## Mean nearest-neighbour distance and band gap computed for sheets that contain oxygen

We collect here the mean nearest-neighbour distance and band gap of 6 sheets that contain oxygen. Each value was computed with LDA using Quantum ESPRESSO.

| crystal | form | mean nearest-neighbour distance (Å) | band gap (eV) |
|---|---|---|---|
| SnPbO2 | single layer | 2.236 | 2.57 |
| NiSnCl2O2 | single layer | 2.149 | 0.00 |
| PtO2 | 2 layers | 2.012 | 1.50 |
| NiO | single layer | 1.848 | 0.00 |
| CrRe2MoO12 | single layer | 1.752 | 0.00 |
| CdPO3 | single layer | 1.702 | 1.65 |

The table shows no clear relation between the band gap and the mean nearest-neighbour distance.